Crystals of three elements: density, volume per atom and Fermi velocity

Below, 9 crystals of three elements are listed together with their density, volume per atom and Fermi velocity. All values were obtained from calculations with optB88-vdW in SIESTA 5.4.2.

```
crystal     structure  density (g/cm³)  volume per atom (Å³)  mean Fermi velocity (×10⁵ m/s)
CuAgPt           P3m1            13.35                 15.20                           8.425
Zr2SN          P4/mmm             6.24                 15.20                           7.845
LuHgSn   half-Heusler            10.20                 26.82                           5.864
NbSbF             R3m             6.57                 19.68                           4.813
Al2RhIr       Heusler            10.49                 13.82                           4.288
TiAlNi2       Heusler             6.26                 12.75                           3.105
ZnSnN2          P-6m2             5.63                 15.64                           2.641
Fe2GeP          P-6m2             6.90                 12.95                           2.027
Mn2PBr           P3m1             4.24                 21.61                           1.792
```

The largest volume per atom in the table is found for LuHgSn (26.82 Å³), the smallest for TiAlNi2 (12.75 Å³). In the present data, the volume per atom and the density are not related in any evident way. Density is defined here as mean atomic mass over volume per atom. A factor of 1.6605 converts the ratio from u per Å³ to g/cm³.